SIESTA calculations with optB88-vdW give the densities of states near the Fermi level of the 6 crystals that contain nitrogen listed here. The calculations use structures previously relaxed with PBE+D3(BJ). The mean atomic mass is not a calculated result but follows from the formula.

| crystal | mean atomic mass (u) | DOS within 0.2 eV of the Fermi level (states/eV per atom) |
|---|---|---|
| GaB3SbN3 (Pmm2) | 33 | 0.1 |
| MoN (P6_3/mmc) | 55 | 0.4 |
| MoN (zinc blende) | 55 | 1.0 |
| MoN (WC type) | 55 | 0.5 |
| MoN (I4/mmm) | 55 | 0.5 |
| AlInSbN (Pm) | 69 | 0.3 |

The mean atomic mass appears unrelated to the density of states near the Fermi level within this set. Extremes of density of states near the Fermi level: MoN (zinc blende) at 1.0 states/eV per atom and GaB3SbN3 at 0.1 states/eV per atom.